Calculations with optPBE-vdW in VASP have now been completed for 9 crystals that contain oxygen, and the table presents the resulting minimum direct gap, density and mean nearest-neighbour distance. Unlike the other columns, the mean atomic mass was not calculated but derived from the formula.

\begin{tabular}{lrrrr}
\hline
crystal & minimum direct gap (eV) & density (g/cm³) & mean nearest-neighbour distance (Å) & mean atomic mass (u) \\
\hline
CO2 (P4\_2/mnm) & 6.83 & 1.667 & 1.18 & 14.67 \\
CaO (rock salt) & 4.09 & 3.290 & 2.42 & 28.04 \\
ZnGeO3 (R-3) & 2.28 & 5.951 & 1.93 & 37.20 \\
YCO (C2/m) & 3.16 & 4.483 & 1.92 & 38.97 \\
CdGeO3 (R-3) & 1.57 & 6.499 & 1.98 & 46.61 \\
Sr2ScBiO6 (R-3) & 1.87 & 6.075 & 2.20 & 52.52 \\
LaCO (C2/m) & 3.00 & 5.285 & 2.03 & 55.64 \\
Au2C2SN2O (Pm) & 1.97 & 5.338 & 1.46 & 61.75 \\
HfCdO3 (I4/mcm) & 1.20 & 8.585 & 2.15 & 67.78 \\
\hline
\end{tabular}

Among all entries, the density is highest for HfCdO3, with 8.585 g/cm³, and lowest for CO2, with 1.667 g/cm³. The table shows a tendency for the density to decrease as the minimum direct gap increases, though not without exceptions.

One departure from the trend concerns ZnGeO3 and Au2C2SN2O. With a minimum direct gap of 2.28 eV, ZnGeO3 lies above Au2C2SN2O at 1.97 eV, but its density, 5.951 g/cm³, is higher than that of Au2C2SN2O, 5.338 g/cm³. Averaged over the 4 crystals that contain carbon, the density is 4.193 g/cm³. For the remaining crystals the mean is 6.080 g/cm³.